On the maximum zone-centre phonon frequency without LO shift and transverse speed of sound of crystals of four elements

Calculations with PET-OMAD-S in UPET 0.3.1 gave the maximum zone-centre phonon frequency without LO shift and transverse speed of sound of 14 crystals of four elements, which are collected in the table below. No calculation was needed for the mean atomic mass, which was derived from the formula of each crystal.

| crystal | max. phonon at Γ, no LO shift (cm⁻¹) | mean atomic mass (u) | transverse speed of sound (km/s) |
|---|---|---|---|
| Lu2Pt2BiSb (R3m) | 149 | 178 | 2.0 |
| GaAgPtRu (F-43m) | 218 | 118 | 1.9 |
| Ga3In2As2P3 (R3m) | 354 | 68 | 2.6 |
| Zn2AlAgSe4 (I-42m) | 354 | 73 | 2.1 |
| Li2AlGaSe4 (I-4) | 359 | 53 | 2.1 |
| ZnCu2GeS4 (I-42m) | 363 | 49 | 2.7 |
| Li6InAuS4 (R-3) | 420 | 40 | 1.2 |
| SrCu2SiS4 (I-42m) | 515 | 46 | 2.3 |
| GaCu2BS4 (I-4) | 610 | 42 | 3.2 |
| Al2GaSb2N (Imm2) | 707 | 64 | 2.7 |
| Ti2Ta4WC7 (Cm) | 711 | 78 | 3.6 |
| AlB3As2P2 (R3m) | 744 | 34 | 4.5 |
| MgHfAl4N6 (Cm) | 746 | 33 | 4.3 |
| Si4GeCN8 (R3m) | 993 | 22 | 5.7 |

Crystals with a higher transverse speed of sound tended to have a higher maximum zone-centre phonon frequency without LO shift as well. This tendency did not hold for Ga3In2As2P3 and Li6InAuS4. Although Ga3In2As2P3 had the higher transverse speed of sound (2.6 km/s against 1.2 km/s), its maximum zone-centre phonon frequency without LO shift of 354 cm⁻¹ was lower than the 420 cm⁻¹ of Li6InAuS4. ZnCu2GeS4 and SrCu2SiS4 formed another exception. Even though ZnCu2GeS4 showed a higher transverse speed of sound than SrCu2SiS4 (2.7 km/s and 2.3 km/s), the maximum zone-centre phonon frequency without LO shift calculated for ZnCu2GeS4, 363 cm⁻¹, was lower than the 515 cm⁻¹ calculated for SrCu2SiS4. The 3 crystals that contain nitrogen had a mean transverse speed of sound of 4.2 km/s, compared with 2.6 km/s for the others. The highest transverse speed of sound in the table was that of Si4GeCN8 (5.7 km/s), and the lowest was that of Li6InAuS4 (1.2 km/s).